Comparison of sulfur vacancies by calculated maximum shift of a host atom and defect formation energy

For 12 sulfur vacancies, the maximum shift of a host atom and defect formation energy were calculated with MACE-MPA-0+D3(BJ) using MACE 0.3.16, and the results are given in the table.

| crystal | crystal structure | defect | max. shift of a host atom (Å) | defect formation energy (eV) |
|---|---|---|---|---|
| Mo2SeS3 | Pmn2_1 | S vacancy (site 1 of 3), cell of 23 atoms | 0.09 | 3.17 |
| Bi2SO2 | I4/mmm | S vacancy, cell of 24 atoms | 0.09 | 2.49 |
| W2SeS3 | P-6m2 | S vacancy (site 3 of 3), cell of 35 atoms | 0.10 | 3.42 |
| WMoS4 | P-6m2 | S vacancy (next to 3 Mo), +2.25% biaxial strain in the (0001) plane, cell of 23 atoms | 0.11 | 3.13 |
| Hf5SeS9 | P3m1 | S vacancy (site 8 of 9), cell of 44 atoms | 0.29 | 3.65 |
| Mg4Te3S | P-4m2 | S vacancy, +0.75% biaxial strain in the (001) plane, cell of 31 atoms | 0.38 | 4.57 |
| HfSnSeS3 | P3m1 | S vacancy (site 1 of 3), cell of 23 atoms | 0.60 | 1.87 |
| HfSnSe2S2 | P3m1 | S vacancy (next to 3 Sn), −3.6% biaxial strain in the (0001) plane, cell of 23 atoms | 0.61 | 1.78 |
| SnSeS | P3m1 | S vacancy (site 2 of 2), cell of 23 atoms | 0.69 | 1.76 |
| MnCd4S5 | R3m | S vacancy (site 1 of 5), cell of 29 atoms | 0.74 | 2.73 |
| AlGaS3 | R3c | S vacancy, cell of 39 atoms | 0.94 | 2.60 |
| Hg2SO4 | P2/c | S vacancy, cell of 27 atoms | 1.40 | 7.81 |

The defect formation energy and the maximum shift of a host atom do not appear to be related in any systematic way here.

Only neutral defects are considered, with energies referred to the pure elements as the source and sink of atoms.